### Calculated work function, surface energy, mean nearest-neighbour distance and band gap for films with (100) faces

The table holds the work function, surface energy, mean nearest-neighbour distance and band gap of 9 films with (100) faces. All values are my own calculations with r2SCAN+D3(BJ)-ATM, run in the unnamed plane-wave code.

| crystal | crystal structure | film | work function (eV) | surface energy (J/m²) | mean nearest-neighbour distance (Å) | band gap (eV) |
|---|---|---|---|---|---|---|
| In2AgAsSe2(100) | I-4m2 | 6.4 Å | 4.667 | 0.608 | 2.59 | 0.0 |
| NbSiAs(100) | P4/nmm | 8.7 Å | 4.543 | 2.233 | 2.57 | 0.0 |
| AlCu8(100) | I4/mmm | 7.6 Å | 4.484 | 2.040 | 2.47 | 0.0 |
| ZrPd7As2(100) | I4/mmm | 6.1 Å | 4.469 | 1.577 | 2.54 | 0.0 |
| TiAl2(100) | Cmmm | 9.8 Å | 4.233 | 2.100 | 2.73 | 0.0 |
| ThCu2Si2(100) | I4/mmm | 8.2 Å | 4.050 | 1.933 | 2.49 | 0.0 |
| Ti3MoSi2C6(100) | C2 | 14.5 Å | 3.844 | 1.710 | 1.91 | 0.0 |
| ThGaSi(100) | I-4m2 | 4.2 Å | 3.644 | 1.413 | 2.62 | 0.0 |
| Ta5Nb(100) | P2/m | 5.7 Å | 3.631 | 3.157 | 2.68 | 0.0 |

Knowing the mean nearest-neighbour distance of a crystal in this table tells me little about its surface energy. The 3 crystals that contain arsenic have a mean surface energy of 1.473 J/m², the others one of 2.059 J/m². In2AgAsSe2(100) and NbSiAs(100) are almost equal in mean nearest-neighbour distance, at 2.59 Å and 2.57 Å. Their surface energies, 0.608 J/m² and 2.233 J/m², are not.